## Results for films that contain titanium: mean nearest-neighbour distance, density of states near the Fermi level, surface energy and work function

For each of 9 films that contain titanium, we calculated the mean nearest-neighbour distance, density of states near the Fermi level, surface energy and work function with PBE, using GPAW, and the results are collected in the table below.

```json
[
  {"crystal": "Ti2C(11-20)", "crystal structure": "R-3m", "film": "4.6 Å", "mean nearest-neighbour distance (Å)": 2.0389, "DOS within 0.2 eV of the Fermi level (states/eV per atom)": 1.22, "surface energy (J/m²)": 2.865, "work function (eV)": 3.265},
  {"crystal": "TiWC(11-20)", "crystal structure": "P3m1", "film": "6.0 Å", "mean nearest-neighbour distance (Å)": 2.0598, "DOS within 0.2 eV of the Fermi level (states/eV per atom)": 0.90, "surface energy (J/m²)": 3.311, "work function (eV)": 3.668},
  {"crystal": "Ti4PdSi(11-20)", "crystal structure": "P-6m2", "film": "6.7 Å", "mean nearest-neighbour distance (Å)": 2.5598, "DOS within 0.2 eV of the Fermi level (states/eV per atom)": 1.68, "surface energy (J/m²)": 1.873, "work function (eV)": 4.117},
  {"crystal": "TiNbAl4(010)", "crystal structure": "Amm2", "film": "5.9 Å", "mean nearest-neighbour distance (Å)": 2.7256, "DOS within 0.2 eV of the Fermi level (states/eV per atom)": 0.77, "surface energy (J/m²)": 1.905, "work function (eV)": 4.221},
  {"crystal": "TiSi2(100)", "crystal structure": "Cmcm", "film": "7.1 Å", "mean nearest-neighbour distance (Å)": 2.4781, "DOS within 0.2 eV of the Fermi level (states/eV per atom)": 0.64, "surface energy (J/m²)": 1.961, "work function (eV)": 4.286},
  {"crystal": "TiMoC2(10-10)", "crystal structure": "R-3m", "film": "4.4 Å", "mean nearest-neighbour distance (Å)": 1.9937, "DOS within 0.2 eV of the Fermi level (states/eV per atom)": 0.53, "surface energy (J/m²)": 3.332, "work function (eV)": 4.331},
  {"crystal": "TiAl4(100)", "crystal structure": "C2/m", "film": "10.8 Å", "mean nearest-neighbour distance (Å)": 2.7275, "DOS within 0.2 eV of the Fermi level (states/eV per atom)": 0.55, "surface energy (J/m²)": 1.347, "work function (eV)": 4.426},
  {"crystal": "TiNiSi4(11-20)", "crystal structure": "R-3m", "film": "5.5 Å", "mean nearest-neighbour distance (Å)": 2.3514, "DOS within 0.2 eV of the Fermi level (states/eV per atom)": 0.59, "surface energy (J/m²)": 1.456, "work function (eV)": 4.655},
  {"crystal": "TiWO4(010)", "crystal structure": "Cmmm", "film": "13.9 Å", "mean nearest-neighbour distance (Å)": 1.9593, "DOS within 0.2 eV of the Fermi level (states/eV per atom)": 0.68, "surface energy (J/m²)": 0.688, "work function (eV)": 4.780}
]
```

TiMoC2(10-10) stands out with the highest surface energy in the table (3.332 J/m²), while the lowest surface energy belongs to TiWO4(010) (0.688 J/m²). If you sort the table by surface energy, you will find that a higher surface energy generally means a smaller work function. One exception is worth pointing out: TiMoC2(10-10) has a higher surface energy than Ti4PdSi(11-20) (3.332 J/m² against 1.873 J/m²), but its work function is larger, 4.331 eV compared with 4.117 eV.